### Volume per atom and Debye temperature of crystals that contain yttrium

The table holds calculated volume per atom and Debye temperature for 18 crystals that contain yttrium. The method was MACE-MPA-0, and the program was MACE 0.3.16.

| crystal | volume per atom (Å³) | elastic Debye temperature (K) |
|---|---|---|
| YAl6InO12 (P1) | 11.1 | 608.59 |
| YNbSiGeO8 (I-4m2) | 12.0 | 576.37 |
| GdY2N3 (P-3m1) | 15.1 | 543.96 |
| YAlIn2N4 (I4/mmm) | 12.5 | 536.03 |
| YNbGe2O8 (I-4) | 11.0 | 524.93 |
| YAl3 (Cu3Au type) | 19.4 | 497.90 |
| YTaO4 (P2_1/c) | 13.5 | 492.29 |
| Y2TaNbO8 (Immm) | 13.7 | 488.09 |
| LaYSi2O7 (C2) | 14.1 | 458.60 |
| LaYTaNbO8 (C2) | 13.5 | 413.20 |
| Y5GaN6 (P-6m2) | 16.5 | 407.03 |
| LaYTa2O8 (C2) | 13.3 | 402.52 |
| CaY2CrO6 (R-3) | 13.1 | 398.57 |
| Y3SbP2 (Immm) | 25.1 | 359.33 |
| Y2Sc2AlInP6 (P2/m) | 20.4 | 358.79 |
| LaYCu2O4 (P2/m) | 17.1 | 343.91 |
| LaYBr3Cl3 (P-6) | 28.2 | 200.55 |
| Y2Te2Se (P-6m2) | 36.6 | 186.07 |

Y2Te2Se has the largest volume per atom in the table, 36.6 Å³. The smallest volume per atom belongs to YNbGe2O8, with 11.0 Å³. The volume per atom and the Debye temperature mostly move in opposite ways. A crystal with a larger volume per atom usually has a lower Debye temperature. The trend fails for YAl3 and CaY2CrO6. Their volume per atom values are 19.4 Å³ and 13.1 Å³. Their Debye temperature values are 497.90 K and 398.57 K. The Debye temperature of YAl3 is higher, although its volume per atom is larger. The mean volume per atom is 13.2 Å³ for the 10 crystals that contain oxygen. For the others it is 21.7 Å³. Keep in mind that calculations of this kind cannot tell us whether every crystal here can be made. Some are known only on paper.